The 11 crystals of two elements in the table below are compared by their minimum direct gap and density, which were computed with VASP 6.6.1 at the vdW-DF-cx level. Unlike the other columns, the mean atomic mass was not calculated but taken from the formula of each crystal.

| crystal | minimum direct gap (eV) | mean atomic mass (u) | density (g/cm³) |
|---|---|---|---|
| GaN (zinc blende) | 1.73 | 41.9 | 6.082 |
| Li2Se (antifluorite) | 3.33 | 31.0 | 2.822 |
| AlP (wurtzite) | 2.43 | 29.0 | 2.337 |
| CdTe (R3m) | 0.64 | 120.0 | 5.758 |
| CdCl2 (R-3m) | 3.64 | 61.1 | 4.046 |
| GaP (zinc blende) | 1.79 | 50.3 | 4.132 |
| GaAs (zinc blende) | 0.35 | 72.3 | 5.244 |
| WSe2 (P6_3/mmc) | 1.57 | 113.9 | 9.367 |
| SnSe2 (CdI2 type) | 0.84 | 92.2 | 5.963 |
| NaN3 (C2/m) | 4.38 | 16.3 | 1.841 |
| SiSe2 (CdI2 type) | 1.11 | 62.0 | 4.829 |

At 9.367 g/cm³, the density of WSe2 is the highest in the table, whereas NaN3 has the lowest density, with 1.841 g/cm³. There is a tendency in the table for a higher density to go together with a higher mean atomic mass, even if not every crystal fits it. An example that breaks the trend is GaN, whose density of 6.082 g/cm³ is higher than the 5.244 g/cm³ of GaAs, but whose mean atomic mass of 41.9 u is lower than the 72.3 u of GaAs. Although the atoms of GaAs are heavier, it is the less dense of the two. This is because they take up more room, with a volume per atom of 22.90 Å³ compared with 11.43 Å³ for GaN, and density is the mean atomic mass divided by the volume per atom. The crystals GaN and SnSe2 show that a similar density does not mean a similar mean atomic mass, since their density values are 6.082 g/cm³ and 5.963 g/cm³ but their mean atomic mass values are 41.9 u and 92.2 u.